For 11 crystals that contain ruthenium, the volume per atom and density were calculated with PBE. The calculations were done in the unnamed code. The table shows the results. The mean atomic mass is not a calculated result. It follows directly from the chemical formula.

```
crystal             volume per atom (Å³)  density (g/cm³)  mean atomic mass (u)
K3RuW (P4/mmm)                      40.3              3.3                    80
Ir4Ru (I4/m)                        14.3             20.1                   174
Ru3TeC (Pm-3m)                      14.2             10.4                    89
Al3Ru (P6/mmm)                      17.0              4.4                    46
RuSi (CsCl type)                    12.7              8.5                    65
LiRu (P4/mmm)                       13.6              6.6                    54
BeRu3 (Cu3Au type)                  12.8             10.1                    78
PtRu2 (CdI2 type)                   14.5             15.2                   132
LiRu (CsCl type)                    12.1              7.4                    54
KRu4O (F-43m)                       16.7              7.6                    77
In4Ru (I4/m)                        21.2              8.8                   112
```

Among these crystals, the density is highest for Ir4Ru, with 20.1 g/cm³. It is lowest for K3RuW, with 3.3 g/cm³. When the density is higher, the mean atomic mass is usually higher too. The trend does not hold for RuSi and K3RuW. RuSi has a density of 8.5 g/cm³, while K3RuW has 3.3 g/cm³. However, RuSi has a mean atomic mass of 65 u, which is lower than the 80 u of K3RuW. K3RuW is less dense than RuSi. This happens although the atoms of K3RuW are heavier. Its volume per atom of 40.3 Å³ is larger than the 12.7 Å³ of RuSi. That volume difference is the whole explanation.